# Calculated volume per atom, bulk modulus, elastic constant C11 and transverse speed of sound of crystals with the rock-salt structure

Below are 11 crystals with the rock-salt structure with their volume per atom, bulk modulus, elastic constant C11 and transverse speed of sound, all computed with PET-OMat-S using UPET.

\begin{tabular}{lrrrr}
\hline
crystal & volume per atom (Å³) & bulk modulus (GPa) & C11 (GPa) & transverse speed of sound (km/s) \\
\hline
KH & 23.2 & 13 & 28.1 & 2.69 \\
SrTe & 38.0 & 34 & 75.6 & 2.07 \\
BaO & 22.1 & 68 & 120.2 & 2.54 \\
ScBi & 27.5 & 57 & 123.8 & 1.84 \\
ScSb & 25.6 & 64 & 144.8 & 2.42 \\
CdO & 13.7 & 123 & 175.2 & 2.34 \\
ScSe & 20.6 & 81 & 180.5 & 2.44 \\
HfB & 14.1 & 141 & 353.6 & 2.83 \\
AlN & 8.4 & 227 & 378.7 & 6.81 \\
TiC & 10.2 & 241 & 482.2 & 5.75 \\
NbN & 11.1 & 269 & 546.9 & 2.94 \\
\hline
\end{tabular}

A larger volume per atom generally goes with a lower bulk modulus here, though not in every case. Not every pair fits. Although the volume per atom of ScBi is larger than that of KH (27.5 Å³, 23.2 Å³), its bulk modulus, 57 GPa, is higher than the 13 GPa of KH. The volume per atom ranges from 8.4 Å³ for AlN to 38.0 Å³ for SrTe.